The table below gives the elastic constant C33 and bulk modulus of 9 crystals that contain potassium, all calculated with SevenNet-l3i5+D3(BJ) in SevenNet.

| crystal | structure | C33 (GPa) | bulk modulus (GPa) |
|---|---|---|---|
| CsKSI3Br3 | R3m | 19 | 12.6 |
| KN3 | P4/mmm | 80 | 27.2 |
| KYI2F2 | R3m | 51 | 30.1 |
| K4TaSbO6 | P3 | 119 | 42.8 |
| KCdCClO3 | P-6m2 | 71 | 48.1 |
| KCdHCO3 | P-6m2 | 103 | 55.5 |
| KLiTaNbO6 | R3 | 77 | 73.0 |
| KLiNbSbO6 | R3 | 239 | 124.0 |
| KNaTa2O6 | P4/mmm | 440 | 194.1 |

KNaTa2O6 has the highest elastic constant C33 in the table, at 440 GPa, and CsKSI3Br3 the lowest, at 19 GPa. There is a general tendency for the elastic constant C33 to be higher where the bulk modulus is higher. The trend breaks down for KLiTaNbO6 and K4TaSbO6. Although KLiTaNbO6 has the higher bulk modulus of the two (73.0 GPa and 42.8 GPa), its elastic constant C33 is lower than that of K4TaSbO6 (77 GPa and 119 GPa). If you take the 6 crystals that contain oxygen, their mean elastic constant C33 comes to 175 GPa, against 50 GPa for the remainder.